For 8 crystals that contain zinc, the volume per atom, band gap and elastic constant C12 were computed with VASP using rev-vdW-DF2. The values are collected in the table below.

| crystal | volume per atom (Å³) | band gap (eV) | C12 (GPa) |
|---|---|---|---|
| ZnO (P4_2/mnm) | 12.69 | 0.761 | 99.0 |
| TiZn3 (Cu3Au type) | 14.78 | 0.000 | 90.9 |
| ZnCl2 (R-3m) | 21.23 | 4.025 | 30.2 |
| YZn (CsCl type) | 22.33 | 0.000 | 49.0 |
| ZnTe (zinc blende) | 28.89 | 1.048 | 36.9 |
| ZnSnTe2 (P4mm) | 30.73 | 0.000 | 70.7 |
| MgZn3I8 (P-3m1) | 32.53 | 1.847 | 20.8 |
| Mg3ZnI8 (P-3m1) | 33.63 | 2.102 | 15.8 |

Within this set, ZnO shows the highest elastic constant C12 and Mg3ZnI8 the lowest. A larger volume per atom generally goes along with a lower elastic constant C12 in this table. A comparison of ZnSnTe2 with ZnCl2 runs the other way. With 30.73 Å³ against 21.23 Å³, the volume per atom of ZnSnTe2 is larger, while its elastic constant C12, 70.7 GPa against 30.2 GPa, is higher.